### Poisson's ratio and volume per atom in a set of crystals of space group P-3m1

Below are the Poisson's ratio and volume per atom of 16 crystals of space group P-3m1. All values were calculated with MACE-MPA-0 in MACE 0.3.16.

```
crystal     Poisson's ratio  volume per atom (Å³)
Li2HfN2                0.17                  9.99
Li6NCl3                0.22                 14.32
Na3Bi2PS6              0.24                 22.71
BaSrMg4Bi4             0.25                 33.64
Lu3Sb2S                0.26                 25.15
TaMnP2                 0.27                 14.02
Ni4Bi3Sb               0.29                 19.43
Ba3Nb2SnO9             0.31                 16.24
LaLu2YO6               0.31                 15.48
Nb3CS2                 0.32                 14.38
ZrTa2SiC2              0.33                 13.84
Cu5Pt                  0.33                 12.87
NiRuBi2                0.33                 20.17
Cs2GaAgCl6             0.34                 32.15
MgHfIn2O6              0.37                 13.00
Al8InPb3               0.44                 22.25
```

BaSrMg4Bi4 has the largest volume per atom in the table, 33.64 Å³, and Li2HfN2 has the smallest, 9.99 Å³. In this table, the Poisson's ratio and the volume per atom show no clear relation. Grouping the crystals shows that the 4 which contain bismuth reach a mean volume per atom of 23.99 Å³, against 16.97 Å³ for the others.